The table below lists the distance to the site's neighbours, density of states near the Fermi level and change in volume per atom of 10 point defects in crystals that contain tin, as calculated with LDA in SIESTA 5.4.2.

```
crystal   crystal structure                                             defect  mean distance to neighbours (Å)  DOS within 0.4 eV of the Fermi level (states/eV per atom)  change in volume (%)
CuPd2Sn                Pmmm                                           12.5% Au                           2.8228                                                        0.4                  1.61
Sn4Te3S5                 Cm                                             25% Al                           2.5307                                                        0.4                 -5.08
Mg6SnAs                Amm2                                           4.17% Ag                           3.0504                                                        0.3                 -1.43
Au5Sn                   R32                                             20% Ga                           3.0084                                                        0.3                  2.05
NbSnS2             P6_3/mmc                                              25% O                           2.1756                                                        0.3                 -8.32
SiSn                   R-3m                                           12.5% Al                           2.5469                                                        0.2                 -3.23
Si5Ge4Sn                R3m                                           8.33% Sb                           2.5984                                                        0.2                  1.58
Ge7Sn3                   Cm                                           16.7% Sb                           2.7418                                                        0.2                  1.35
SnO                    Pmmn  12.5% Ga, −1.6% biaxial strain in the (100) plane                           2.0657                                                        0.1                 -2.92
Si3Sn                  C2/m                                             25% Ga                           2.4685                                                        0.1                 -3.27
```

The distance to the site's neighbours ranged from 2.0657 Å for SnO with 12.5% Ga to 3.0504 Å for Mg6SnAs with 4.17% Ag. Crystals with a larger distance to the site's neighbours tended to have a larger change in volume per atom as well. Compared with SnO with 12.5% Ga, Sn4Te3S5 with 25% Al had a larger distance to the site's neighbours, 2.5307 Å against 2.0657 Å, and yet a smaller change in volume per atom, -5.08 % against -2.92 %, contrary to the tendency. A further exception was Mg6SnAs with 4.17% Ag: its distance to the site's neighbours of 3.0504 Å was larger than that of CuPd2Sn with 12.5% Au (2.8228 Å), yet its change in volume per atom (-1.43 %) was smaller than the 1.61 % found for CuPd2Sn with 12.5% Au.